Gap between filled and empty levels and change in volume per atom: results for point defects in crystals that contain oxygen

We ran PBEsol calculations in the unnamed plane-wave code for 9 point defects in crystals that contain oxygen. The table shows the resulting gap between filled and empty levels and change in volume per atom.

| crystal | crystal structure | defect | gap between filled and empty levels (eV) | change in volume (%) |
|---|---|---|---|---|
| SiO2 | C2/c | 4.17% Br | 1.144 | 10.1 |
| Ca2SiO4 | I4/mmm | 5% Se | 3.839 | 8.4 |
| ZnO | rock salt | 3.7% Y | 0.000 | 2.7 |
| MgAl2O4 | spinel | Zn-doped, cell of 56 atoms | 0.000 | 0.8 |
| LaLuY2O6 | P3m1 | Sn-doped, cell of 40 atoms | 0.000 | 0.6 |
| Ag2O3 | Fdd2 | 8.33% In | 0.425 | 0.6 |
| ScNbO4 | P2/c | V-doped, cell of 48 atoms | 2.652 | -1.1 |
| SrTiO3 | P4mm | 12.5% Fe, −0.8% biaxial strain in the (001) plane | 0.000 | -1.3 |
| KBi2SbO6 | R3 | P-doped, cell of 40 atoms | 2.564 | -3.0 |

Sorted by change in volume per atom, the crystals show no clear pattern in gap between filled and empty levels.